Below are the density, formation energy and lattice parameter a of 11 crystals of space group P6_3/mcm that contain silicon. These were computed, not measured. We used PBE as run in VASP 6.6.1.

| crystal | density (g/cm³) | formation energy (eV/atom) | a (Å) |
|---|---|---|---|
| Mn5Si3 | 6.061 | −0.36 | 6.891 |
| Fe5Si3 | 6.644 | −0.38 | 6.698 |
| Ru5Si3 | 9.107 | −0.40 | 6.885 |
| Ta5Si3 | 12.696 | −0.50 | 7.525 |
| V5Si3 | 5.307 | −0.54 | 7.115 |
| Zr3Mo2Si3 | 6.672 | −0.72 | 7.743 |
| Hf5Si3 | 10.944 | −0.74 | 7.886 |
| Ti3V2Si3 | 4.749 | −0.75 | 7.337 |
| Ti5Si3 | 4.341 | −0.77 | 7.465 |
| Zr3Ta2Si3 | 8.326 | −0.78 | 7.837 |
| Zr5Si3 | 5.802 | −0.83 | 7.999 |

A higher formation energy generally went with a smaller lattice parameter a. This was a tendency, not a strict rule. The tendency failed for Ta5Si3 and Ti3V2Si3. Ta5Si3 had a higher formation energy (−0.50 eV/atom against −0.75 eV/atom). But its lattice parameter a of 7.525 Å was larger than the 7.337 Å of Ti3V2Si3. Among the crystals that contain zirconium, 3 in all, the lattice parameter a averaged 7.860 Å. The remaining crystals averaged 7.225 Å. We followed one group downward: Ti5Si3 7.465 Å, Zr5Si3 7.999 Å, Hf5Si3 7.886 Å. The lattice parameter a changed direction along the way. The lattice parameter a was largest for Zr5Si3 (7.999 Å) and smallest for Fe5Si3 (6.698 Å).